Here are calculated values for 7 gallium-doped crystals, covering distance to the site's neighbours, change in volume per atom and substitution energy, obtained with optB88-vdW using CP2K 2026.2.

```
crystal     crystal structure                      defect  mean distance to neighbours (Å)  change in volume (%)  substitution energy (eV)
Ge2SnTe2Se               P3m1  Ga-doped, cell of 24 atoms                            2.931                −0.533                     −0.04
SiGe2Sn                   R3m  Ga-doped, cell of 28 atoms                            2.533                 0.164                     −0.32
Si3Pb                   P-4m2  Ga-doped, cell of 32 atoms                            2.443                −2.061                     −0.80
YSc2InN4                 Pmmm  Ga-doped, cell of 32 atoms                            2.245                −1.601                     −0.45
Sn5C3                   P-43m  Ga-doped, cell of 32 atoms                            2.493                −1.471                     −0.58
ScNi2Sb               Heusler  Ga-doped, cell of 32 atoms                            2.564                −1.220                     −0.49
PtSnSe4                 P-3m1  Ga-doped, cell of 24 atoms                            2.669                −3.602                     −0.17
```

On the whole, a higher substitution energy goes along with a larger distance to the site's neighbours in this set. The trend breaks for Ga-doped YSc2InN4 relative to Ga-doped Sn5C3, where a higher substitution energy (−0.45 eV rather than −0.58 eV) comes with a distance to the site's neighbours that is smaller, namely 2.245 Å rather than 2.493 Å. The substitution energy is highest for Ga-doped Ge2SnTe2Se, at −0.04 eV, and lowest for Ga-doped Si3Pb, at −0.80 eV.

All defects here are neutral, with energies given for atoms exchanged with the pure elements.